# Table: formation energies for crystals of space group Pmmn

For 16 crystals of space group Pmmn, the formation energies were computed with PBEsol using VASP, and the results are collected in the following table. Unlike the other columns, the mean atomic mass needs no calculation. The formula gives it.

```
crystal	mean atomic mass (u)	formation energy (eV/atom)
SnPbH2O	68.8	-0.27
CdSnSbCl	97.1	-0.29
HfNb3Si4	71.2	-0.45
V2Se5	71.0	-0.28
HfTiS4	59.1	-1.35
NiAg5Sn2	104.4	-0.01
LiAgCl2	46.4	-1.13
Cu3Ag	74.6	0.08
Ni3Sn	73.7	-0.23
AgAu3	174.7	-0.03
Al2GaN3	27.6	-0.99
Ti2CN	30.4	-1.47
WSiGe	94.9	-0.22
SiGeSn2O8	38.8	-1.95
V2SeS	53.2	-0.85
TaVNi4	77.8	-0.28
```

A rough rule holds in this set. A higher mean atomic mass tends to come with a higher formation energy. Treat it as a tendency only. The trend does not hold for every pair. Compare CdSnSbCl with Ni3Sn. The mean atomic mass of CdSnSbCl is 97.1 u, that of Ni3Sn is 73.7 u. But the formation energy of CdSnSbCl is lower, at -0.29 eV/atom against -0.23 eV/atom. In this table, 3 crystals contain nickel. Their mean formation energy is -0.17 eV/atom. The remaining crystals average -0.71 eV/atom.